The table below lists the density, volume per atom, maximum zone-centre phonon frequency without LO shift and minimum optical phonon frequency of 9 crystals of space group Fm-3m, all calculated with PET-OMat-S in UPET.

```
crystal	density (g/cm³)	volume per atom (Å³)	max. phonon at Γ, no LO shift (cm⁻¹)	min. optical phonon at Γ (cm⁻¹)
MnFeNi6	8.62	11.2	298	131.73
Ni3Sb	9.56	12.9	225	160.49
TaRuPb2O6	10.05	13.1	767	-97.67
MnFePd6	10.46	14.9	237	59.74
MnFePt6	17.70	15.0	205	60.16
Ba2TaFeO6	7.32	13.8	732	119.30
Li2NbVO6	3.65	11.5	915	-274.52
SrCaRu2O6	5.77	12.3	705	-233.77
La2ScAlSe6	5.39	25.4	335	-110.06
```

In this set, the maximum zone-centre phonon frequency without LO shift was highest for Li2NbVO6, with 915 cm⁻¹, and lowest for MnFePt6, with 205 cm⁻¹. On the whole, the density was lower where the maximum zone-centre phonon frequency without LO shift was higher, although the tendency was not strict.

Against this tendency, TaRuPb2O6 had a higher maximum zone-centre phonon frequency without LO shift than La2ScAlSe6 (767 cm⁻¹ against 335 cm⁻¹) but a density that was higher (10.05 g/cm³ against 5.39 g/cm³). Along the series MnFeNi6 298 cm⁻¹, MnFePd6 237 cm⁻¹, MnFePt6 205 cm⁻¹, in which one element moved down its group while the rest stayed the same, every step lowered the maximum zone-centre phonon frequency without LO shift. The phonon frequencies were tabulated with imaginary modes given a negative sign. Where one appeared, we concluded that the structure was not stable as it stood.